# Calculated band gap and volume per atom of crystals that contain antimony

Listed below are the band gap and volume per atom of 19 crystals that contain antimony, each computed at the HSE06 level with the unnamed plane-wave code.

| crystal | band gap (eV) | volume per atom (Å³) |
|---|---|---|
| Bi7Sb (R3m) | 0.00 | 35.60 |
| AlGaIn2Sb4 (R3m) | 0.43 | 32.04 |
| La3Sb2S (P-3m1) | 0.00 | 31.45 |
| Ga7InSb8 (F-43m) | 0.56 | 29.69 |
| InSb (P4/nmm) | 0.00 | 29.00 |
| SnSb (rock salt) | 0.00 | 28.56 |
| Al4In2Sb4AsP (Cm) | 0.38 | 28.46 |
| AlIn3Sb3N (P3m1) | 0.00 | 28.32 |
| Al2InSb2P (P3m1) | 0.35 | 27.97 |
| AlGa3GeSb2Te (Cm) | 0.90 | 27.96 |
| AlGa3Sb3P (Pmm2) | 0.78 | 26.64 |
| Ga4Sb3P (P-43m) | 0.54 | 26.59 |
| In2Ag2SnSb (P-4m2) | 0.00 | 25.26 |
| Al2Ga4Sb3P3 (P3m1) | 0.24 | 24.63 |
| In2Cu2SnSb (P-4m2) | 0.00 | 22.12 |
| In2Ni2SnSb (P-4m2) | 0.00 | 19.84 |
| AlB2SbAsP (Cm) | 0.99 | 17.37 |
| GaNi4Sn2Sb (I4/mmm) | 0.00 | 16.88 |
| V6SnSb (Pm-3) | 0.00 | 14.65 |

With 35.60 Å³, Bi7Sb showed the largest volume per atom of all entries. At the other end, the volume per atom of V6SnSb was 14.65 Å³. The data gave no indication that the volume per atom and the band gap were related. With 28.32 Å³ and 27.96 Å³, AlIn3Sb3N and AlGa3GeSb2Te hardly differed in volume per atom. Their band gap, however, was 0.00 eV and 0.90 eV. Averaged over the 6 crystals that contain tin, the volume per atom was 21.22 Å³, whereas the average over the rest was 28.13 Å³.